This table gives the distance to the site's neighbours, density of states near the Fermi level and change in volume per atom of 18 point defects in crystals that contain bismuth. The values come from PBE calculations run in VASP.

| crystal | crystal structure | defect | mean distance to neighbours (Å) | DOS within 0.4 eV of the Fermi level (states/eV per atom) | change in volume (%) |
|---|---|---|---|---|---|
| Pt3Bi2S2 | I2_13 | B-doped, cell of 28 atoms | 2.030 | 0.284 | −0.1 |
| Li2ZrRh4Bi | R-3m | 6.25% Ag | 2.960 | 0.380 | 1.4 |
| La2Bi | I4/mmm | Ta-doped, cell of 30 atoms | 3.211 | 1.146 | −2.8 |
| In2Bi3Sb | P-6m2 | Ge-doped, cell of 24 atoms | 3.024 | 0.577 | −1.3 |
| GaBi | zinc blende | 12.5% Se | 2.729 | 0.204 | −1.6 |
| CuAuSnBi | Pmm2 | 12.5% Pb | 2.969 | 0.388 | 0.6 |
| Ga2InBi3 | P3m1 | 25% Sn | 2.990 | 0.251 | 5.0 |
| GaInBiAs | Pmm2 | 12.5% Sn | 2.828 | 0.157 | 0.7 |
| PdBi | NiAs type | 6.25% Sb | 2.782 | 0.506 | −0.7 |
| In3TlBi3Sb | Amm2 | 16.7% Zn | 2.935 | 0.436 | −1.9 |
| La4Bi3 | I-43d | Y-doped, cell of 28 atoms | 3.505 | 1.022 | −0.9 |
| CuBiTeO | P4/nmm | Ni-doped, cell of 32 atoms | 2.726 | 0.235 | −0.2 |
| InBi | P4/nmm | Pb-doped, cell of 32 atoms | 3.405 | 0.398 | 0.5 |
| Ga2BiSb | R3m | 25% Te | 2.821 | 0.182 | 1.0 |
| Au4SnBi | R3 | In-doped, cell of 24 atoms | 3.338 | 0.346 | −1.1 |
| Ga5Bi3P2 | Imm2 | 20% Si | 2.722 | 0.271 | 0.7 |
| Y2BiO2 | I4/mmm | 25% S | 2.504 | 0.172 | 10.3 |
| Sr4Bi3 | I-43d | 16.7% In | 3.667 | 0.534 | 0.9 |

The largest distance to the site's neighbours in the table belongs to Sr4Bi3 with 16.7% In, at 3.667 Å. The smallest belongs to B-doped Pt3Bi2S2, at 2.030 Å. In most cases, the crystal with the larger distance to the site's neighbours also has the higher density of states near the Fermi level. Some pairs break this pattern. GaInBiAs with 12.5% Sn and B-doped Pt3Bi2S2 go against this tendency. GaInBiAs with 12.5% Sn has the larger distance to the site's neighbours of the two (2.828 Å against 2.030 Å). Yet its density of states near the Fermi level is lower (0.157 states/eV per atom against 0.284 states/eV per atom).